## Table of substitution energy and distance to the site's neighbours for mercury-doped crystals

Calculations with PET-MAD-S 1.6 in UPET were carried out for 9 mercury-doped crystals, and the resulting substitution energy and distance to the site's neighbours are tabulated below.

```
crystal	crystal structure	defect	substitution energy (eV)	mean distance to neighbours (Å)
AlPd	CsCl type	Hg-doped, cell of 32 atoms	1.530	2.782
Al3Ni2	P-3m1	Hg-doped, cell of 30 atoms	1.697	2.736
AlGaSbP	I2_12_12_1	Hg-doped, cell of 32 atoms	1.004	2.648
AlGa2InAs4	Pm	Hg-doped, cell of 32 atoms	1.383	2.597
Cu2ZnSnS4	I-42m	Hg-doped, cell of 32 atoms	1.644	2.543
AlGaAsN	R3m	Hg-doped, cell of 28 atoms	1.562	2.514
Al3GaAsP3	Pmm2	Hg-doped, cell of 32 atoms	1.732	2.509
GaP	wurtzite	Hg-doped, cell of 36 atoms	1.787	2.482
Ti4C3	R-3m	Hg-doped, cell of 28 atoms	3.576	2.408
```

Among the crystals listed, the distance to the site's neighbours is largest for Hg-doped AlPd at 2.782 Å and smallest for Hg-doped Ti4C3 at 2.408 Å. A tendency is seen for the substitution energy to be lower in crystals whose distance to the site's neighbours is larger. An exception is Hg-doped AlPd: its distance to the site's neighbours is larger than that of Hg-doped AlGaSbP (2.782 Å against 2.648 Å), yet its substitution energy is higher (1.530 eV against 1.004 eV). Hg-doped Al3Ni2 and Hg-doped AlGa2InAs4 also run counter to the tendency, since for Hg-doped Al3Ni2 a larger distance to the site's neighbours (2.736 Å vs. 2.597 Å for Hg-doped AlGa2InAs4) is accompanied by a higher substitution energy (1.697 eV vs. 1.383 eV for Hg-doped AlGa2InAs4). Averaged over the 6 crystals that contain aluminium, the distance to the site's neighbours is 2.631 Å. Over the other crystals it is 2.478 Å. Only neutral defects are considered, and the pure elements serve as the source and sink of the exchanged atoms.